## Calculated density of states near the Fermi level, outward shift of the neighbours and maximum shift of a host atom for point defects in crystals that contain tin

For 11 point defects in crystals that contain tin, we calculated the density of states near the Fermi level, outward shift of the neighbours and maximum shift of a host atom with PBE+D3(BJ), using the unnamed code, and collect the results here.

```
crystal      crystal structure                                                                defect  DOS within 0.4 eV of the Fermi level (states/eV per atom)  mean outward shift of neighbours (Å)  max. shift of a host atom (Å)
TaSnSe4                   P2/m                  Se vacancy (next to 1 Sn and 2 Ta), cell of 23 atoms                                                       0.35                                  0.35                          0.494
NbVSnS6                     Cm                   S vacancy (next to 2 Nb and 1 Sn), cell of 26 atoms                                                       0.46                                  0.28                          0.334
NbSn2Se2S4                P3m1                     S-on-Se antisite (next to 3 Nb), cell of 36 atoms                                                       0.26                                 -0.05                          0.055
HfSnSe2S2                 P2/m  S vacancy, +0.5% biaxial strain in the (100) plane, cell of 23 atoms                                                       0.17                                  0.36                          0.418
Pt2SnSe6                   R-3                                   Sn-on-Se antisite, cell of 36 atoms                                                       0.24                                  0.02                          0.153
TaW2SnSe3S5               P3m1                            Se vacancy (next to 3 W), cell of 47 atoms                                                       0.33                                 -0.04                          0.376
HfNb2SnS8                 P3m1                             S vacancy (site 2 of 8), cell of 47 atoms                                                       0.42                                  0.02                          0.029
Nb3SnS8                   Imm2                             S vacancy (site 3 of 4), cell of 23 atoms                                                       0.42                                  0.18                          0.468
SnO                     P4/nmm  O vacancy, +0.5% biaxial strain in the (001) plane, cell of 31 atoms                                                       0.05                                 -0.04                          0.042
CuSn3O4                   Pmm2                                          Cu vacancy, cell of 31 atoms                                                       0.25                                  0.14                          0.170
Hf3SnSe8                 P-3m1                           Se vacancy (next to 3 Hf), cell of 35 atoms                                                       0.14                                  0.39                          0.393
```

Of all entries, the S vacancy in NbVSnS6 has the highest density of states near the Fermi level, at 0.46 states/eV per atom, and the O vacancy in SnO the lowest, at 0.05 states/eV per atom. No clear link between maximum shift of a host atom and density of states near the Fermi level appears in these data. Mean density of states near the Fermi level: 0.39 states/eV per atom for the 4 crystals that contain niobium, 0.22 states/eV per atom for the others.